Crystals that contain lutetium: effective electron mass and band gap

Below are LAK results for 12 crystals that contain lutetium. The calculations were run in VASP and give the effective electron mass and band gap of each crystal. Before these calculations, all structures had been relaxed with PBE.

| crystal | structure | electron mass (mₑ) | band gap (eV) |
|---|---|---|---|
| LaLuAl2O6 | R3 | 4.65 | 5.925 |
| Lu2TaNbO8 | C2 | 3.07 | 4.148 |
| LaLu2ScO6 | P3m1 | 1.35 | 4.146 |
| LaLuO3 | P3m1 | 1.19 | 4.765 |
| LuScTa2O8 | Imm2 | 1.07 | 3.802 |
| LuSc2AlO6 | P4/mmm | 0.81 | 0.492 |
| La2LuAlO6 | P4/mmm | 0.63 | 2.796 |
| LuAl2GaO6 | R3 | 0.39 | 4.793 |
| LuAlGa2O6 | Cm | 0.34 | 3.477 |
| Lu2CdS4 | spinel | 0.28 | 2.053 |
| Lu2ZnS4 | spinel | 0.28 | 1.588 |
| LuAlBi2O6 | P4/mmm | 0.18 | 0.607 |

Of all crystals listed, LaLuAl2O6 has the largest band gap (5.925 eV). LuSc2AlO6 has the smallest band gap (0.492 eV). There is a tendency for band gap and effective electron mass to move in the same direction. Crystals with a larger band gap mostly show a larger effective electron mass. An example against the trend is LuAl2GaO6. Its band gap of 4.793 eV exceeds the 4.146 eV of LaLu2ScO6. Its effective electron mass of 0.39 mₑ is nonetheless smaller than that of LaLu2ScO6, which is 1.35 mₑ. LuAlGa2O6 and LuSc2AlO6 likewise depart from the tendency. Of the two, LuAlGa2O6 has the larger band gap (3.477 eV against 0.492 eV). Its effective electron mass (0.34 mₑ) is still smaller than that of LuSc2AlO6 (0.81 mₑ). Averaged over the 4 crystals that contain lanthanum, the band gap is 4.408 eV. Averaged over the rest, it is 2.620 eV.